# Computed birefringence, Young's modulus and longitudinal speed of sound for crystals that contain oxygen

Below are birefringence, Young's modulus and longitudinal speed of sound for 12 crystals that contain oxygen. All numbers come from our own PBEsol calculations in VASP 6.6.1.

```
crystal    structure  birefringence, extraordinary less ordinary index  Young's modulus (GPa)  longitudinal speed of sound (km/s)
AlInB2O6         R-3                                            -0.105                    255                               8.282
RbAlC2O6         R-3                                            -0.173                     89                               5.925
Ba2TiSnO6     P4/mmm                                            -0.032                    259                               6.726
BaSrZr2O6      Fm-3m                                             0.000                    242                               7.101
BeO         wurtzite                                             0.020                    374                              11.841
HfGeO4         I-4m2                                             0.012                    163                               6.134
ZnCdSi2O6         R3                                             0.085                    163                               6.331
Sr2ZrSnO6     P4/mmm                                            -0.002                    235                               7.020
Ba2AuClO2       R-3m                                            -0.016                     38                               3.329
CaMgSn2O6         R3                                            -0.108                    169                               6.447
K2TaPO6        Fm-3m                                             0.000                    378                               8.369
ZnSiO3           R3c                                            -0.024                    366                               8.927
```

For the longitudinal speed of sound, BeO leads the table with 11.841 km/s, and Ba2AuClO2 comes last with 3.329 km/s. The table shows the Young's modulus mostly following the longitudinal speed of sound: higher longitudinal speed of sound, higher Young's modulus. Not every pair follows the pattern. For BaSrZr2O6 and Ba2TiSnO6, the longitudinal speeds of sound are 7.101 km/s and 6.726 km/s, so BaSrZr2O6 has the higher longitudinal speed of sound, yet the Young's moduli are 242 GPa and 259 GPa, and the Young's modulus of BaSrZr2O6 is the lower one. Mean longitudinal speed of sound: 5.719 km/s for the 3 crystals that contain barium, 7.697 km/s for all others.